This table gives calculated values, not measured ones: the minimum direct gaps of 6 crystals of space group Cmcm, obtained with r2SCAN in the unnamed plane-wave code. Before these calculations, we relax all crystal structures with PBEsol. The calculations do not produce the mean atomic mass. It comes directly from the chemical formula.

| crystal | mean atomic mass (u) | minimum direct gap (eV) |
|---|---|---|
| MgSeO4 | 27.88 | 4.0 |
| Ga2O3 | 37.49 | 2.3 |
| SrNiO2 | 44.58 | 0.8 |
| KY2CuS4 | 51.09 | 1.3 |
| Ge | 72.63 | 0.5 |
| SrZnTeO | 74.15 | 0.9 |

Ge marks the lower end of the minimum direct gap values with 0.5 eV, and MgSeO4 the upper end with 4.0 eV. In general, the mean atomic mass falls as the minimum direct gap rises, although not in every case. Counter to this tendency, the mean atomic mass of KY2CuS4 (51.09 u) is higher than that of SrNiO2 (44.58 u), even though the minimum direct gap of KY2CuS4 is larger (1.3 eV vs 0.8 eV).